Magnesium-doped crystals, calculated substitution energy and maximum gap near the Fermi level

Below are 17 magnesium-doped crystals with their substitution energy and maximum gap near the Fermi level. Each value was computed in Quantum ESPRESSO 7.5 at the PBEsol level.

```
crystal,crystal structure,defect,substitution energy (eV),max. gap near the Fermi level (eV)
LiAlO2,P4_12_12,"Mg-doped, cell of 32 atoms",1.89,4.20
NaCaSiHO4,P2_1,"Mg-doped, cell of 32 atoms",1.91,4.11
LiTaO3,R3c,"Mg-doped, cell of 40 atoms",0.34,3.61
AlN,P6_3/mmc,"Mg-doped, cell of 32 atoms",2.58,3.30
GaAl3N4,Pm-3m,"Mg-doped, cell of 32 atoms",-0.41,3.22
ScAl2GaN4,P3m1,"Mg-doped, cell of 32 atoms",3.02,2.98
Al2GaInN4,Pm,"Mg-doped, cell of 32 atoms",1.21,1.78
LiNbO2,P6_3/mmc,"Mg-doped, cell of 32 atoms",1.66,1.66
Zn3CdSeS3,P3m1,"Mg-doped, +3% biaxial strain in the (0001) plane, cell of 32 atoms",-1.36,1.34
Al3InAs3P,Cm,"Mg-doped, cell of 32 atoms",0.29,1.28
Al4C3,R-3m,"Mg-doped, cell of 28 atoms",2.46,1.10
Al2InAs3,P3m1,"Mg-doped, −1% biaxial strain in the (0001) plane, cell of 24 atoms",0.54,0.80
Y2ScInN4,I-4m2,"Mg-doped, cell of 32 atoms",-0.80,0.71
NbAu3Te4,P-43m,"Mg-doped, cell of 32 atoms",-0.21,0.67
Zn2GaCuSe4,I-42m,"Mg-doped, cell of 32 atoms",-0.57,0.49
AgBr,rock salt,"Mg-doped, cell of 32 atoms",-1.61,0.48
Zn3CdO4,Pm,"Mg-doped, cell of 32 atoms",-2.43,0.40
```

A higher substitution energy usually goes with a larger maximum gap near the Fermi level in this table. Not all pairs follow the trend. Mg-doped Al4C3 has a higher substitution energy than Mg-doped LiTaO3 (2.46 eV vs. 0.34 eV). Its maximum gap near the Fermi level is smaller, though: 1.10 eV vs. 3.61 eV. Group 1: the 3 crystals that contain zinc, mean substitution energy -1.45 eV. Group 2: all others, mean substitution energy 0.92 eV. Defect energies here are for neutral defects. Atoms are exchanged with the pure elements.